Listed below are the elastic constant C13, maximum zone-centre phonon frequency without LO shift, elastic constant C11 and minimum optical phonon frequency of 8 crystals of space group R-3m that contain selenium. All values are calculated, with PET-MAD-S 1.6 as the method and UPET as the program.

```
crystal     C13 (GPa)  max. phonon at Γ, no LO shift (cm⁻¹)  C11 (GPa)  min. optical phonon at Γ (cm⁻¹)
ZnGeSe2            45                                 198.1     117.09                           −78.06
ZnSnSe2            45                                 162.4      91.82                           −62.32
Ge2Sn2Se3S         43                                 223.4      93.15                          −101.57
Mg5Te3Se2          30                                 302.0      99.07                            47.22
ZnPbSe2            44                                 171.5      86.29                           −29.85
MgZnSe2            42                                 275.6     120.95                            64.38
HgPbSe2            41                                 144.8      71.89                            47.17
Pb2SeS             42                                 187.9      83.78                            45.61
```

The minimum optical phonon frequency ranges from −101.57 cm⁻¹ for Ge2Sn2Se3S to 64.38 cm⁻¹ for MgZnSe2. On the whole, minimum optical phonon frequency and elastic constant C13 move in opposite directions across the table, although individual crystals depart from this. One departure from the trend concerns ZnSnSe2 and Ge2Sn2Se3S. With a minimum optical phonon frequency of −62.32 cm⁻¹, ZnSnSe2 lies above Ge2Sn2Se3S at −101.57 cm⁻¹, but its elastic constant C13, 45 GPa, is higher than that of Ge2Sn2Se3S, 43 GPa. In the phonon table, negative frequencies denote imaginary modes, which indicate that the structure is not stable in this form.